For 10 crystals of space group Pmma, the lattice parameter b, Fermi velocity and density of states near the Fermi level were calculated with PBEsol in VASP. The results are given below.

| crystal | b (Å) | mean Fermi velocity (×10⁵ m/s) | DOS within 0.2 eV of the Fermi level (states/eV per atom) |
|---|---|---|---|
| Se | 2.77 | 11.3 | 0.496 |
| RhW | 2.73 | 5.4 | 0.703 |
| NbAg | 2.74 | 5.0 | 0.615 |
| NbIr | 2.82 | 4.2 | 0.982 |
| PtMo | 2.72 | 3.8 | 0.717 |
| PtRe | 2.73 | 3.7 | 0.882 |
| TiPt | 2.74 | 3.4 | 0.985 |
| TiPd | 2.75 | 3.0 | 1.184 |
| TiCu | 2.64 | 2.8 | 1.071 |
| CoPd | 2.64 | 2.7 | 1.100 |

Of the crystals in the table, Se has the highest Fermi velocity, at 11.3 ×10⁵ m/s, and CoPd has the lowest Fermi velocity, at 2.7 ×10⁵ m/s. There is an inverse tendency: where the density of states near the Fermi level is higher, the Fermi velocity is usually lower. Compare RhW and NbAg: the density of states near the Fermi level is 0.703 states/eV per atom for RhW and 0.615 states/eV per atom for NbAg, so RhW has the higher density of states near the Fermi level. Its Fermi velocity is nevertheless higher, at 5.4 ×10⁵ m/s against 5.0 ×10⁵ m/s.